# Change in volume per atom and distance to the site's neighbours of platinum-doped crystals, calculated values

The following table gives change in volume per atom and distance to the site's neighbours for 9 platinum-doped crystals. The values were obtained from PET-OMAD-S calculations performed with UPET.

```
crystal   crystal structure                                                             defect  change in volume (%)  mean distance to neighbours (Å)
CuAu                 P4/mmm                                         Pt-doped, cell of 32 atoms                −0.504                            2.696
Ti2ZnPd              P4/mmm  Pt-doped, −1% biaxial strain in the (001) plane, cell of 32 atoms                −0.025                            2.891
SrPd2As2             P4/mmm                                         Pt-doped, cell of 30 atoms                 0.063                            2.558
ZnPd                 P4/mmm                                         Pt-doped, cell of 32 atoms                 0.122                            2.706
VIr                  P4/mmm                                         Pt-doped, cell of 32 atoms                 0.160                            2.692
VCr               CsCl type                                         Pt-doped, cell of 32 atoms                 1.134                            2.574
Cu                      fcc                                         Pt-doped, cell of 27 atoms                 1.446                            2.566
LuCu5                 F-43m                                         Pt-doped, cell of 24 atoms                 1.601                            2.530
NiSi                   Pmmn                                         Pt-doped, cell of 32 atoms                 2.268                            2.551
```

- A larger change in volume per atom is, for the most part, accompanied by a smaller distance to the site's neighbours.
- The tendency does not hold for Pt-doped VIr and Pt-doped SrPd2As2. Although Pt-doped VIr has a larger change in volume per atom (0.160 %, against 0.063 % for Pt-doped SrPd2As2), its distance to the site's neighbours of 2.692 Å is larger than the 2.558 Å of Pt-doped SrPd2As2.
- In terms of change in volume per atom, Pt-doped NiSi (2.268 %) and Pt-doped CuAu (−0.504 %) mark the two ends of the range.
- Separating the table into the 3 crystals that contain palladium and the rest gives mean values of change in volume per atom of 0.053 % and 1.017 %, respectively.